# Results for crystals that contain magnesium: band gap and volume per atom

This table contains 10 crystals that contain magnesium together with their band gap and volume per atom. None of the values were taken from elsewhere, since I calculated all of them with N12 in VASP 6.6.1.

```
crystal     structure  band gap (eV)  volume per atom (Å³)
Mg2PN3         Cmc2_1           4.03                 10.48
Mg2SeS          I-42d           3.14                 23.67
MgZnS2           R-3m           2.09                 22.23
Li2MgGeSe4      I-42m           1.75                 23.67
MgZn5Se6         Pmm2           1.60                 23.02
BaMg2N2         P-3m1           0.83                 15.29
MgGeAs2         I-42d           0.77                 24.22
BaMg2Sb2        P-3m1           0.74                 31.37
MgAu2GeSe4      I-42m           0.00                 25.29
MgGeBi2         I-42d           0.00                 34.52
```

The 4 crystals that contain germanium have a mean band gap of 0.63 eV, while the others have a mean of 2.07 eV. In general I found that a larger band gap goes together with a smaller volume per atom, but not in every case. An example that breaks the pattern is Mg2SeS compared with BaMg2N2. Its band gap (3.14 eV) is larger than that of BaMg2N2 (0.83 eV), and still its volume per atom (23.67 Å³) is larger than the 15.29 Å³ of BaMg2N2.